Using UPET at the PET-OMat-S level, we have calculated the density, mean nearest-neighbour distance and formation energy of 14 crystals that contain caesium, and the table below sets them side by side. Unlike the other columns, the mean atomic mass is not calculated but simply read off from the formula.

| crystal | structure | density (g/cm³) | mean nearest-neighbour distance (Å) | mean atomic mass (u) | formation energy (eV/atom) |
|---|---|---|---|---|---|
| CsZn4AsN2 | P4/mmm | 5.72 | 2.345 | 62.2 | 0.0537 |
| Cs2GaAuI6 | P4/mmm | 5.29 | 3.137 | 129.4 | -0.8958 |
| Cs2LuAuI6 | P4/mmm | 4.96 | 3.154 | 139.9 | -1.2509 |
| CsLuTeSe | Pmm2 | 4.55 | 2.958 | 128.6 | -1.2873 |
| CsCdI2Cl | Pmmm | 4.52 | 3.091 | 106.9 | -1.2342 |
| Cs2MgPbBr6 | P4/mmm | 4.24 | 3.013 | 97.7 | -1.5733 |
| Cs2CdPbCl6 | P4/mmm | 3.91 | 2.933 | 79.8 | -1.6722 |
| CsSnIBrCl | P4/mmm | 3.88 | 3.152 | 98.8 | -1.3400 |
| Cs2Se5 | P2_12_12_1 | 3.84 | 2.751 | 94.4 | -0.6305 |
| CsMgBr3 | P6_3/mmc | 3.75 | 2.942 | 79.4 | -1.7978 |
| CsBa2PCl2 | P-6m2 | 3.67 | 3.342 | 84.9 | -1.7761 |
| Cs2Sn2Br3Cl3 | Pmmm | 3.66 | 3.091 | 84.9 | -1.4920 |
| CsInCl3 | P6_3/mmc | 3.36 | 2.997 | 70.8 | -1.4889 |
| CsCuMoS4 | F-43m | 2.58 | 2.497 | 60.1 | -0.5886 |

In most cases, a crystal with a larger mean nearest-neighbour distance also has a higher mean atomic mass, though this should be read as a tendency rather than a strict rule. CsBa2PCl2 is one case that doesn't fit. Its mean nearest-neighbour distance of 3.342 Å is larger than the 2.958 Å of CsLuTeSe. Its mean atomic mass of 84.9 u is lower than the 128.6 u of CsLuTeSe. Compare Cs2LuAuI6 with CsSnIBrCl: their mean nearest-neighbour distance is almost the same, 3.154 Å against 3.152 Å, while their mean atomic mass stands well apart, 139.9 u against 98.8 u.